# Data memo: mean nearest-neighbour distance, density of states near the Fermi level and density of crystals of space group Amm2

Scope: 8 crystals of space group Amm2. Quantities: mean nearest-neighbour distance, density of states near the Fermi level and density. Method: LDA, run in GPAW.

| crystal | mean nearest-neighbour distance (Å) | DOS within 0.2 eV of the Fermi level (states/eV per atom) | density (g/cm³) |
|---|---|---|---|
| Si7C | 2.127 | 0.106 | 2.5 |
| ZrTiSi4 | 2.511 | 0.228 | 4.7 |
| TiCoSi4 | 2.410 | 0.544 | 4.8 |
| TiTaAl4 | 2.684 | 0.409 | 6.1 |
| YNiC2 | 1.802 | 0.314 | 6.2 |
| ZrTiGe2 | 2.620 | 0.421 | 7.1 |
| Mg3Hf3Tl2 | 2.945 | 0.626 | 10.3 |
| W3Mo3B2P2 | 2.239 | 0.536 | 12.4 |

The extremes of density of states near the Fermi level are 0.626 states/eV per atom for Mg3Hf3Tl2 and 0.106 states/eV per atom for Si7C. The density of states near the Fermi level and the density tend to rise together. Where the density of states near the Fermi level is higher, the density is mostly higher. The tendency does not hold for TiCoSi4 and YNiC2. Although TiCoSi4 has the higher density of states near the Fermi level, 0.544 states/eV per atom against 0.314 states/eV per atom, its density of 4.8 g/cm³ is lower than the 6.2 g/cm³ of YNiC2. For the 3 crystals that contain silicon, the mean density of states near the Fermi level is 0.293 states/eV per atom, compared with 0.461 states/eV per atom for the others.

LDA tends to underestimate volumes slightly. The densities are therefore slightly too high.